## Calculated Young's modulus, mean nearest-neighbour distance and transverse speed of sound of crystals that contain niobium

The following table gives Young's modulus, mean nearest-neighbour distance and transverse speed of sound for 12 crystals that contain niobium. Each value is a calculated one. The method is SevenNet-0, and the program is SevenNet.

```
crystal,structure,Young's modulus (GPa),mean nearest-neighbour distance (Å),transverse speed of sound (km/s)
NbW2,I4/mmm,110,2.75,1.60
Nb3Co,Pm-3n,137,2.61,2.40
TaNbMn4,F-43m,71,2.55,1.55
Ta2NbC3,Amm2,287,2.27,3.06
HfTaNbN3,Amm2,358,2.25,3.39
Ba3ZrNb2O9,Cmmm,191,2.24,3.42
TaNb5C6,P-62m,236,2.24,3.15
Zr2Nb3N5,C2/m,219,2.22,3.25
Nb3VC4,Pm-3m,327,2.22,4.15
Zr3Ti2NbN6,C2/m,271,2.19,3.90
Na4Ta3NbO12,Im-3m,255,2.16,4.07
NbCuO3,R-3c,153,2.00,3.06
```

Of all crystals here, HfTaNbN3 has the highest Young's modulus, with 358 GPa. At the other end is TaNbMn4, with 71 GPa. The Young's modulus and the transverse speed of sound tend to rise together. A higher Young's modulus usually goes with a higher transverse speed of sound. Ta2NbC3 and Ba3ZrNb2O9 break the pattern. The Young's modulus is 287 GPa for Ta2NbC3 and 191 GPa for Ba3ZrNb2O9. The transverse speed of sound is 3.06 km/s for Ta2NbC3 and 3.42 km/s for Ba3ZrNb2O9, so that of Ta2NbC3 is lower. Crystals that contain carbon number 3. On average their Young's modulus is 283 GPa, against 196 GPa for the others.